The table lists the mean nearest-neighbour distance and density of states near the Fermi level of 10 crystals that contain oxygen, calculated with PBEsol in VASP.

| crystal | structure | mean nearest-neighbour distance (Å) | DOS within 0.2 eV of the Fermi level (states/eV per atom) |
|---|---|---|---|
| Lu2YAlO6 | P4/mmm | 2.225 | 0.79 |
| IrWO5 | I4mm | 1.852 | 0.64 |
| BaNbO3 | cubic perovskite | 2.210 | 0.25 |
| Sr2CrAgO4 | P4/mmm | 2.188 | 0.26 |
| Li2Ta2Te3O3 | R3 | 2.257 | 0.44 |
| Ag3IO | Pm-3m | 2.460 | 0.28 |
| SmAgO3 | cubic perovskite | 2.163 | 1.71 |
| CdO | CsCl type | 2.504 | 0.32 |
| KLaNb2O6 | P4/mmm | 2.175 | 0.29 |
| Y2MoN2O2 | P-6m2 | 2.152 | 0.29 |

Range of the density of states near the Fermi level: from 0.25 states/eV per atom for BaNbO3 to 1.71 states/eV per atom for SmAgO3. No clear relation between the mean nearest-neighbour distance and the density of states near the Fermi level is seen in this table. Similar mean nearest-neighbour distance, different density of states near the Fermi level: Sr2CrAgO4 with 2.188 Å and 0.26 states/eV per atom, SmAgO3 with 2.163 Å and 1.71 states/eV per atom.